Results for crystals of space group P4/nmm: density and mean nearest-neighbour distance

For 8 crystals of space group P4/nmm, the table lists density and mean nearest-neighbour distance. These are calculated values, obtained with MACE-MPA-0 in MACE 0.3.16. I worked out the mean atomic mass from each formula, so it isn't a product of the calculations.

```
crystal	density (g/cm³)	mean nearest-neighbour distance (Å)	mean atomic mass (u)
LaOF	5.857	2.48	58
CeRh2As2	8.989	2.61	99
NaMnAs	4.339	2.65	51
YMnAs2	6.404	2.67	73
ErCuAs2	8.521	2.68	95
ZrCu	7.318	2.72	77
NbW	13.444	2.79	138
BaBrCl	4.112	3.19	84
```

In most cases a higher mean atomic mass goes with a higher density, although there are exceptions. There are exceptions, such as BaBrCl compared with LaOF. The mean atomic mass is higher for BaBrCl, at 84 u rather than 58 u, and yet the density is lower, at 4.112 g/cm³ rather than 5.857 g/cm³. BaBrCl has heavier atoms than LaOF and yet is less dense. That is entirely down to the space they occupy, a volume per atom of 34.0 Å³ against 16.4 Å³. The density is highest for NbW, at 13.444 g/cm³, and lowest for BaBrCl, at 4.112 g/cm³.